Listed below are the mean nearest-neighbour distance, Young's modulus and bulk modulus of 11 crystals that contain indium, as calculated with PBE using the unnamed code.

\begin{tabular}{lrrrr}
\hline
crystal & structure & mean nearest-neighbour distance (Å) & Young's modulus (GPa) & bulk modulus (GPa) \\
\hline
GaIn4Bi5 & I-4m2 & 2.9223 & 35 & 31 \\
AlGa2In3As3P3 & P31c & 2.5034 & 80 & 56 \\
AlIn2As2P & Imm2 & 2.5439 & 79 & 58 \\
AlGaInAs3 & Imm2 & 2.5220 & 85 & 58 \\
In4P3N & R3m & 2.4301 & 74 & 66 \\
LaInCu2O4 & C2/m & 1.9451 & 72 & 105 \\
Sc3InN & Pm-3m & 2.4200 & 196 & 106 \\
AlIn2N3 & P3m1 & 2.0343 & 165 & 140 \\
Sc4InN5 & I4/mmm & 2.2392 & 325 & 189 \\
TaInB4 & Pmmm & 2.0209 & 220 & 197 \\
In4SiGe3O14 & R-3m & 1.9381 & 211 & 200 \\
\hline
\end{tabular}

With 2.9223 Å, GaIn4Bi5 has the largest mean nearest-neighbour distance of all crystals in the table, whereas the mean nearest-neighbour distance of In4SiGe3O14 is smallest, at 1.9381 Å. In general, a higher bulk modulus is accompanied by a smaller mean nearest-neighbour distance. An exception to this trend is Sc4InN5: its bulk modulus is higher than that of LaInCu2O4 (189 GPa vs 105 GPa), yet its mean nearest-neighbour distance is larger (2.2392 Å vs 1.9451 Å).